The table below gives the elastic constant C44, elastic constant C11, minimum direct gap and Young's modulus for 13 crystals of two elements. All values were obtained from r2SCAN+D3(BJ) calculations carried out in VASP 6.6.1.

<table>
<tr><th>crystal</th><th>C44 (GPa)</th><th>C11 (GPa)</th><th>minimum direct gap (eV)</th><th>Young's modulus (GPa)</th></tr>
<tr><td>CdTe (wurtzite)</td><td>11.20</td><td>60.9</td><td>1.3</td><td>36</td></tr>
<tr><td>AuCl (P4_2/ncm)</td><td>9.02</td><td>27.1</td><td>2.2</td><td>18</td></tr>
<tr><td>AlAs (zinc blende)</td><td>59.27</td><td>119.6</td><td>2.8</td><td>114</td></tr>
<tr><td>MoSe2 (P6_3/mmc)</td><td>16.72</td><td>186.4</td><td>1.5</td><td>88</td></tr>
<tr><td>GaAs (zinc blende)</td><td>60.30</td><td>119.8</td><td>1.1</td><td>118</td></tr>
<tr><td>CdTe (zinc blende)</td><td>19.88</td><td>53.2</td><td>1.2</td><td>38</td></tr>
<tr><td>Se2C (rutile)</td><td>3.67</td><td>6.3</td><td>2.5</td><td>6</td></tr>
<tr><td>GaSb (wurtzite)</td><td>28.59</td><td>105.5</td><td>0.4</td><td>85</td></tr>
<tr><td>RuS2 (Pa-3)</td><td>107.11</td><td>445.8</td><td>1.2</td><td>329</td></tr>
<tr><td>AlAs (Pa-3)</td><td>52.80</td><td>141.8</td><td>0.8</td><td>126</td></tr>
<tr><td>BSb (zinc blende)</td><td>110.69</td><td>200.8</td><td>2.9</td><td>215</td></tr>
<tr><td>GaSb (zinc blende)</td><td>40.19</td><td>85.6</td><td>0.5</td><td>81</td></tr>
<tr><td>Mg3P2 (P-3m1)</td><td>36.35</td><td>132.0</td><td>2.7</td><td>88</td></tr>
</table>

A higher Young's modulus is, for most of the crystals, accompanied by a higher elastic constant C44. Comparing MoSe2 and GaSb (zinc blende) shows a deviation from this behaviour, since MoSe2 combines a higher Young's modulus (88 GPa against 81 GPa) with an elastic constant C44 that is lower (16.72 GPa against 40.19 GPa). Values of the elastic constant C44 span the interval between 3.67 GPa, found for Se2C, and 110.69 GPa, found for BSb.